The table below lists the maximum atomic spin moment and gap between filled and empty levels of 10 point defects in crystals that contain bismuth, all calculated with r2SCAN in the unnamed plane-wave code. The structures used here come from an earlier relaxation with PBEsol.

| crystal | crystal structure | defect | max. spin moment of an atom (μB) | gap between filled and empty levels (eV) |
|---|---|---|---|---|
| MnBi2Se4 | C2/m | Mn-on-Bi antisite (6-fold site), cell of 28 atoms | 4.286 | 0.00 |
| ScFeBi2O6 | R3 | Al-doped, cell of 40 atoms | 3.854 | 1.93 |
| LaFeBi2O6 | R3 | O vacancy (4-fold site), cell of 29 atoms | 3.604 | 0.02 |
| TiNiBi2S6 | R3 | Ge-doped, cell of 40 atoms | 1.344 | 0.04 |
| CaCdBi4O12 | Pm | Bi vacancy (site 1 of 2), cell of 35 atoms | 0.724 | 0.13 |
| InBiC3N6 | R3c | Sn-doped, cell of 44 atoms | 0.175 | 0.27 |
| Li7BiO6 | R3 | Cl-doped, cell of 28 atoms | 0.172 | 0.30 |
| La2TiBiO6 | R3 | Zr-doped, cell of 40 atoms | 0.111 | 1.00 |
| AgMo2BiO8 | I-4 | Pb-doped, cell of 48 atoms | 0.083 | 0.00 |
| GeBi2Te4 | – | Cd-doped, sheet, cell of 28 atoms | 0.076 | 0.00 |

In this table, the gap between filled and empty levels and the maximum atomic spin moment show no clear relation to each other.